Crystals of space group P4/mmm compared by density and volume per atom

Below are 10 crystals of space group P4/mmm with their density and volume per atom, each calculated with optB86b-vdW using VASP 6.6.1.

| crystal | density (g/cm³) | volume per atom (Å³) |
|---|---|---|
| Al7Si | 2.8 | 16.187 |
| NbAl6W | 5.9 | 15.445 |
| NbMo3 | 9.8 | 16.087 |
| LiZnCu2 | 6.7 | 12.421 |
| Hf2CN | 13.3 | 11.954 |
| Al2CuRu3 | 8.8 | 13.174 |
| NiCu2Pt | 12.8 | 12.398 |
| Al7Ga | 3.2 | 16.558 |
| AgRh | 11.3 | 15.425 |
| Zr2SN | 6.4 | 14.876 |

- The density tends to be lower where the volume per atom is larger.
- Compare NbMo3 and Zr2SN: the volume per atom is 16.087 Å³ against 14.876 Å³, the density 9.8 g/cm³ against 6.4 g/cm³, so NbMo3 combines a larger volume per atom with a density that is higher.
- Despite a larger volume per atom, NbMo3 has the higher density. Its atoms weigh 95 u on average against 57 u for Zr2SN, and since density is mean atomic mass over volume per atom, the heavier atoms explain the result.
- The density of NbAl6W is 5.9 g/cm³, that of AgRh 11.3 g/cm³, although their volume per atom is nearly the same (15.445 Å³ against 15.425 Å³).